Listed here are the distance to the site's neighbours and change in volume per atom of 8 point defects in crystals that contain germanium. Each value was computed with PBE in the unnamed plane-wave code.

| crystal | crystal structure | defect | mean distance to neighbours (Å) | change in volume (%) |
|---|---|---|---|---|
| TiNbGe4 | Amm2 | Mg-doped, cell of 30 atoms | 2.85 | 1.36 |
| Ge4SeS3 | Cm | In-doped, cell of 32 atoms | 2.89 | 1.35 |
| TiVSiGe | Pmm2 | Ta-doped, cell of 32 atoms | 2.81 | 0.49 |
| SiGe4Sn3 | P-43m | B-doped, cell of 32 atoms | 2.17 | −4.71 |
| Ge | R-3 | 6.25% Mn, +2.4% biaxial strain in the (0001) plane | 2.55 | −3.66 |
| GeSn | wurtzite | 5.56% P | 2.67 | −0.06 |
| Si2GeSn | Pm | 25% Pb, +1.5% biaxial strain in the (010) plane | 2.67 | 0.45 |
| Si4GeSn3 | P2 | 6.25% Bi | 2.83 | 2.94 |

In general, the larger the distance to the site's neighbours, the larger the change in volume per atom. Not every pair fits. For In-doped Ge4SeS3 the distance to the site's neighbours is 2.89 Å, for Si4GeSn3 with 6.25% Bi it is 2.83 Å, so In-doped Ge4SeS3 has the larger distance to the site's neighbours. Its change in volume per atom, 1.35 %, is still smaller than that of Si4GeSn3 with 6.25% Bi, 2.94 %. The distance to the site's neighbours is largest for In-doped Ge4SeS3 (2.89 Å) and smallest for B-doped SiGe4Sn3 (2.17 Å).